### Band gap and density in a set of crystals that contain calcium

Below are the band gap and density of 10 crystals that contain calcium. They were calculated with vdW-DF-C09. The program was SIESTA 5.4.2.

| crystal | band gap (eV) | density (g/cm³) |
|---|---|---|
| CaSnF6 (Fm-3m) | 5.159 | 3.0 |
| Ca3V2O8 (C2/m) | 3.405 | 3.5 |
| Ba2CaWO6 (I4/m) | 2.793 | 6.7 |
| Ca2HN (P-3m1) | 1.734 | 2.5 |
| Ca3SbAs (Pm-3m) | 0.473 | 3.3 |
| Ca2CdN2 (I4/mmm) | 0.000 | 4.4 |
| Ca3SiN (Pm-3m) | 0.000 | 2.5 |
| Ca3SnN (Pm-3m) | 0.000 | 3.7 |
| CaSn3Se4 (Pm-3m) | 0.000 | 5.5 |
| Ca3GeN (Pm-3m) | 0.000 | 3.2 |

Going down the group in Ca3SiN 2.5 g/cm³, Ca3GeN 3.2 g/cm³, Ca3SnN 3.7 g/cm³, the density increases step by step. Knowing the density of a crystal here says little about its band gap.